The following table gives calculated lattice parameter c and volume per atom for 17 crystals of space group R-3c that contain oxygen. The calculations used r2SCAN as implemented in the unnamed plane-wave code.

```
crystal  c (Å)  volume per atom (Å³)
Al2O3    13.00                  8.50
LiWO3    13.52                 10.40
LiTaO3   13.69                 10.60
GaInO3   13.17                 10.72
AlBiO3   12.96                 10.75
LaAlO3   13.11                 10.90
TaCuO3   14.13                 11.00
TeO3     13.08                 11.54
LaGaO3   13.35                 11.79
LaMnO3   13.38                 11.97
ScInO3   14.06                 12.32
SrZrO3   14.18                 13.95
LaInO3   14.05                 14.08
Hf3O     15.29                 17.14
Zr3O     15.58                 17.99
Cs6Cl4O  16.80                 39.07
Cs6Br4O  17.52                 43.49
```

The volume per atom and the lattice parameter c tend to rise together in this table. TeO3 has a larger volume per atom than LiWO3 (11.54 Å³ against 10.40 Å³), yet its lattice parameter c is smaller, at 13.08 Å against 13.52 Å.

Likewise, LaAlO3 and LiTaO3 do not follow the pattern. With 10.90 Å³, LaAlO3 has the larger volume per atom of the two, compared with 10.60 Å³ for LiTaO3, yet the lattice parameter c of LaAlO3 (13.11 Å) is smaller than that of LiTaO3 (13.69 Å). The volume per atom ranges from 8.50 Å³ for Al2O3 to 43.49 Å³ for Cs6Br4O.